### Calculated Fermi velocity and density of states near the Fermi level of crystals with the zinc-blende structure

The following data cover 6 crystals with the zinc-blende structure. Their Fermi velocity and density of states near the Fermi level were calculated with PBEsol, using FLEUR MaX-R8.1. The geometries were taken from an earlier relaxation with LDA. Unlike the other values, the mean atomic mass is fixed by the formula and was not calculated.

| crystal | mean Fermi velocity (×10⁵ m/s) | DOS within 0.2 eV of the Fermi level (states/eV per atom) | mean atomic mass (u) |
|---|---|---|---|
| FeO | 1.772 | 1.0 | 35.92 |
| FeAs | 3.576 | 0.8 | 65.38 |
| FeP | 4.023 | 0.7 | 43.41 |
| FeN | 3.787 | 0.6 | 34.93 |
| MoC | 3.987 | 0.6 | 53.98 |
| WC | 4.750 | 0.5 | 97.93 |

Of the crystals listed, WC has the highest Fermi velocity (4.750 ×10⁵ m/s) and FeO the lowest Fermi velocity (1.772 ×10⁵ m/s). The densities of states near the Fermi level and Fermi velocities broadly run in opposite directions: crystals with a higher density of states near the Fermi level mostly show a lower Fermi velocity. FeP is an exception: its density of states near the Fermi level is higher than that of FeN (0.7 states/eV per atom against 0.6 states/eV per atom), yet its Fermi velocity is higher (4.023 ×10⁵ m/s against 3.787 ×10⁵ m/s). Replacing one element by the next in its group does not move the Fermi velocity consistently one way: FeN 3.787 ×10⁵ m/s, FeP 4.023 ×10⁵ m/s, FeAs 3.576 ×10⁵ m/s.